Computed minimum direct gaps, crystals of three elements

Calculations with G0W0@PBEsol in VASP gave the minimum direct gaps of the 12 crystals of three elements in this table. Structures: relaxed with PBEsol before the calculations reported here. Unlike the other columns, the mean atomic mass comes from the formula, not from the calculations.

```
crystal	structure	minimum direct gap (eV)	mean atomic mass (u)
Ca3CdO4	Cmmm	4.469	37.1
TiPtSi	half-Heusler	2.356	90.3
KNbO3	P4mm	3.753	36.0
LiCdP	half-Heusler	1.189	50.1
Al2SbAs	P-4m2	1.246	62.7
Al2InAs3	I-4m2	1.814	65.6
ScInO3	R3m	3.501	41.6
LiZnAs	half-Heusler	1.411	49.1
Zr3HfO8	P-43m	5.783	48.3
Zr3TiO8	P-43m	5.343	37.5
Li2ZrF6	P-31m	11.166	24.3
ZnSO4	F-43m	7.979	26.9
```

At 11.166 eV, the minimum direct gap of Li2ZrF6 is the largest. At 1.189 eV, that of LiCdP is the smallest. As a tendency, the mean atomic mass is lower where the minimum direct gap is larger. TiPtSi and LiCdP go against it. Although the minimum direct gap of TiPtSi (2.356 eV) is larger than that of LiCdP (1.189 eV), its mean atomic mass (90.3 u) is higher than the 50.1 u of LiCdP. Another exception follows from Zr3HfO8 and KNbO3. Although Zr3HfO8 has a larger minimum direct gap (5.783 eV, against 3.753 eV for KNbO3), its mean atomic mass is higher: 48.3 u against 36.0 u.